We report calculated elastic constant C33, entropy at 298 K and linear thermal expansion coefficient at 300 K for 12 crystals of space group P6/mmm. Calculations used PBEsol in VASP.

| crystal | C33 (GPa) | entropy at 298 K (J/(K·mol of atoms)) | linear thermal expansion at 300 K (×10⁻⁶/K) |
|---|---|---|---|
| VB2 | 511.0 | 10.26 | 5.4 |
| HfTi3B8 | 469.3 | 10.41 | 4.7 |
| Mg3ScB8 | 314.9 | 11.12 | 7.3 |
| Hf3TiB8 | 470.8 | 12.79 | 4.8 |
| ScHf3B8 | 469.8 | 12.99 | 4.8 |
| Hf3NbB8 | 452.5 | 13.70 | 5.0 |
| NiSn | 231.8 | 36.96 | 11.8 |
| YZn5 | 185.9 | 37.36 | 17.0 |
| CaPd5 | 268.3 | 38.40 | 10.0 |
| SrPd5 | 249.0 | 39.48 | 10.9 |
| BaPd5 | 226.8 | 41.24 | 11.1 |
| NaHg2 | 45.5 | 52.92 | 40.8 |

In most cases the linear thermal expansion coefficient at 300 K is smaller where the elastic constant C33 is higher. VB2 deviates from this trend: its elastic constant C33 (511.0 GPa) exceeds that of HfTi3B8 (469.3 GPa), yet its linear thermal expansion coefficient at 300 K (5.4 ×10⁻⁶/K) is larger than that of HfTi3B8 (4.7 ×10⁻⁶/K).